Calculated band gap, effective electron mass, volume per atom and effective hole mass for crystals of three elements

For 11 crystals of three elements, we calculated the band gap, effective electron mass, volume per atom and effective hole mass with LAK in VASP, and the results are gathered in the table below.

| crystal | structure | band gap (eV) | electron mass (mₑ) | volume per atom (Å³) | hole mass (mₑ) |
|---|---|---|---|---|---|
| CsGeBr3 | cubic perovskite | 0.985 | 0.2 | 35.10 | 0.09 |
| Al4Sb3As | P-43m | 1.225 | 0.2 | 28.85 | 0.21 |
| SrHfS3 | cubic perovskite | 1.278 | 0.3 | 24.76 | 0.65 |
| Ga2BP3 | I-4m2 | 1.284 | 0.4 | 17.71 | 0.27 |
| CsPt2S3 | R-3m | 1.522 | 0.5 | 26.69 | 1.39 |
| BiPS4 | Cmcm | 1.699 | 0.7 | 27.28 | 1.29 |
| Al4As3P | P-43m | 2.098 | 0.3 | 22.81 | 0.31 |
| Li3VS4 | P-43m | 2.323 | 2.3 | 25.84 | 1.88 |
| HfSiO4 | R-3m | 2.344 | 0.9 | 9.41 | 0.98 |
| BaTiO3 | P3m1 | 2.361 | 1.7 | 14.21 | 3.38 |
| LaAlO3 | R-3c | 4.495 | 0.7 | 11.14 | 1.68 |

There is a general tendency for the band gap to be smaller in crystals whose volume per atom is larger. Compare BiPS4 with SrHfS3. Although the volume per atom of BiPS4 (27.28 Å³) is larger than that of SrHfS3 (24.76 Å³), the band gap of BiPS4 (1.699 eV) is larger than that of SrHfS3 (1.278 eV). CsGeBr3 has the largest volume per atom of the table, 35.10 Å³. At the other end is HfSiO4, with 9.41 Å³.